The following table gathers the density of states near the Fermi level and outward shift of the neighbours of 6 tungsten vacancies in crystals that contain carbon. All values come from calculations with PBE, carried out in the unnamed code.

```
crystal     crystal structure                                     defect  DOS within 0.4 eV of the Fermi level (states/eV per atom)  mean outward shift of neighbours (Å)
HfNbW2C3                  R3m  W vacancy (6-fold site), cell of 27 atoms                                                      0.420                                   0.0
W5Mo2C7                    Cm  W vacancy (site 4 of 5), cell of 41 atoms                                                      0.232                                   0.1
HfTi5W2C8                C2/m                W vacancy, cell of 31 atoms                                                      0.259                                   0.0
WMoC                    I-4m2                W vacancy, cell of 29 atoms                                                      0.499                                   0.0
Ti3Al2W3C4              P-3m1  W vacancy (3-fold site), cell of 47 atoms                                                      0.350                                   0.0
Hf2TiWC4                 C2/m                W vacancy, cell of 31 atoms                                                      0.259                                   0.1
```

The table suggests that the density of states near the Fermi level generally runs against the outward shift of the neighbours: crystals whose outward shift of the neighbours is larger mostly have a density of states near the Fermi level that is lower. Averaging over the 3 crystals that contain titanium, we obtain a density of states near the Fermi level of 0.289 states/eV per atom, whereas the rest of the table gives 0.384 states/eV per atom. Of the crystals in the table, the W vacancy in WMoC has the highest density of states near the Fermi level, 0.499 states/eV per atom, and the W vacancy in W5Mo2C7 the lowest, 0.232 states/eV per atom.